Below are 11 point defects in crystals that contain gallium with their density of states near the Fermi level and distance to the site's neighbours, all calculated with LDA using VASP.

```
crystal,crystal structure,defect,DOS within 0.4 eV of the Fermi level (states/eV per atom),mean distance to neighbours (Å)
YTi2Ga4,I4/mmm,6.25% Si,0.755,2.72
BaMg14Ga,Amm2,1.79% Sn,0.478,3.19
GaInBi2,R3m,12.5% Se,0.217,2.71
GaInSbAs,R3m,"14.3% Zn, +1.5% biaxial strain in the (0001) plane",0.156,2.57
Ga3Sb2As,P3m1,"Ge-doped, +3% biaxial strain in the (0001) plane, cell of 24 atoms",0.155,2.45
Ga3As2N,P3m1,"Ge-doped, cell of 24 atoms",0.136,2.35
Ga2InSbAs2,P3m1,"Zn-doped, cell of 24 atoms",0.116,2.51
Ga6AsP2N3,P31m,5.56% Zn,0.106,2.16
Ga4AsN3,P3m1,"Si-doped, cell of 32 atoms",0.103,2.29
Ga3AsPN,P3m1,"Te-doped, cell of 24 atoms",0.093,2.59
Ga3SbAsP,P3m1,"Be-doped, cell of 24 atoms",0.089,2.32
```

At 0.755 states/eV per atom, the density of states near the Fermi level of YTi2Ga4 with 6.25% Si is the highest. At 0.089 states/eV per atom, that of Be-doped Ga3SbAsP is the lowest. Crystals with a higher density of states near the Fermi level mostly have a larger distance to the site's neighbours. Compare Ge-doped Ga3As2N and Te-doped Ga3AsPN: Ge-doped Ga3As2N has the higher density of states near the Fermi level (0.136 states/eV per atom, 0.093 states/eV per atom), but the smaller distance to the site's neighbours (2.35 Å, 2.59 Å). For the 8 crystals that contain arsenic, the mean density of states near the Fermi level is 0.119 states/eV per atom. For the rest it is 0.483 states/eV per atom.